**Table of density, formation energy and mean nearest-neighbour distance for crystals of three elements**

Calculated density, formation energy and mean nearest-neighbour distance are given here for 10 crystals of three elements. The method is SevenNet-0, and the program is SevenNet. The mean atomic mass is taken from the formula, not from the calculations.

| crystal | density (g/cm³) | mean atomic mass (u) | formation energy (eV/atom) | mean nearest-neighbour distance (Å) |
|---|---|---|---|---|
| Mg3P2O8 (P2_1/c) | 2.649 | 20 | -2.672 | 1.66 |
| SiGeO4 (C2/m) | 4.660 | 27 | -2.061 | 1.82 |
| HfGeO4 (Pc) | 8.126 | 53 | -2.591 | 1.88 |
| LiGaO2 (Pna2_1) | 4.015 | 27 | -2.059 | 1.90 |
| GaCuO2 (R-3m) | 6.050 | 41 | -1.360 | 1.90 |
| ScTaO4 (P2/c) | 6.687 | 48 | -3.244 | 1.97 |
| Hf5GeN8 (Pm) | 8.342 | 77 | -1.314 | 2.01 |
| CdSnO2 (P2_1/m) | 6.306 | 66 | -1.136 | 2.14 |
| Zn5CdS6 (P31m) | 4.136 | 53 | -0.773 | 2.37 |
| CdRh2Pb3 (Fmm2) | 11.723 | 157 | -0.122 | 2.85 |

The density ranges from 2.649 g/cm³ for Mg3P2O8 to 11.723 g/cm³ for CdRh2Pb3. In most pairs of crystals, the one with the higher mean atomic mass also has the higher density.

One exception is Zn5CdS6. Its mean atomic mass of 53 u exceeds the 41 u of GaCuO2. Its density, 4.136 g/cm³, is nevertheless lower than the 6.050 g/cm³ of GaCuO2. Zn5CdS6 has the heavier atoms of the two. It is still the less dense one. Its atoms take up more room, at 21.1 Å³ per atom against 11.3 Å³ for GaCuO2. Density is the mean atomic mass divided by the volume per atom, so this explains the difference. In the table, 7 crystals contain oxygen. Their mean density is 5.499 g/cm³, against 8.067 g/cm³ for the rest.